Below are band gap, mean nearest-neighbour distance and density of 14 crystals of space group Imm2 that contain arsenic, calculated with rev-vdW-DF2 using CP2K. Mean atomic masses are from the formulas, not from the runs.

| crystal | band gap (eV) | mean nearest-neighbour distance (Å) | density (g/cm³) | mean atomic mass (u) |
|---|---|---|---|---|
| GaIn2As3 | 0.00 | 2.5595 | 5.2 | 87 |
| TaNbAsP | 0.00 | 2.5656 | 9.4 | 95 |
| Ga3SbAs2 | 0.00 | 2.5190 | 5.1 | 80 |
| AlIn4Sb4As | 0.00 | 2.7763 | 5.1 | 105 |
| In3SbAsP | 0.00 | 2.6830 | 5.2 | 95 |
| AlIn4AsN4 | 0.00 | 2.1732 | 6.0 | 62 |
| Ga2InAs3 | 0.00 | 2.5194 | 5.2 | 80 |
| In3SbAs2 | 0.00 | 2.7100 | 5.4 | 103 |
| B3AsN2 | 0.19 | 1.6677 | 4.5 | 23 |
| AlIn2As2P | 0.28 | 2.5006 | 4.6 | 73 |
| AlIn4AsP4 | 0.46 | 2.5385 | 4.4 | 69 |
| B3Sb2As | 0.79 | 2.1630 | 5.7 | 58 |
| Al3SbAs2 | 1.17 | 2.5135 | 3.8 | 59 |
| B3As2P | 1.20 | 2.0041 | 4.5 | 36 |

Crystals with a larger mean nearest-neighbour distance mostly have a higher mean atomic mass too. AlIn4AsP4 breaks the pattern relative to Ga3SbAs2, with a larger mean nearest-neighbour distance (2.5385 Å vs 2.5190 Å) but a lower mean atomic mass (69 u vs 80 u).